Calculated with PBE in VASP, the elastic constant C12, elastic constant C33 and mean nearest-neighbour distance of 6 crystals that contain lithium are summarized in the following table.

```
crystal     structure  C12 (GPa)  C33 (GPa)  mean nearest-neighbour distance (Å)
LiNbO3            R3c       58.0        216                               1.9244
LiPO2            R-3m       86.4        170                               2.1291
Rb2LiFeF6       P-3m1       15.6         74                               2.1881
LiBiO3            R-3       71.3         69                               2.1164
Li2CdSiSe4        I-4       22.5         46                               2.4221
NaLiHg          P-6m2       14.6         26                               3.0210
```

Of all entries, NaLiHg has the largest mean nearest-neighbour distance (3.0210 Å) and LiNbO3 the smallest (1.9244 Å). There is a clear tendency for the mean nearest-neighbour distance to be smaller in crystals whose elastic constant C33 is higher. For LiPO2 and LiBiO3, the trend does not hold: the elastic constant C33 is 170 GPa for LiPO2 and 69 GPa for LiBiO3, whereas the mean nearest-neighbour distance is 2.1291 Å and 2.1164 Å, respectively, so the mean nearest-neighbour distance of LiPO2 is larger.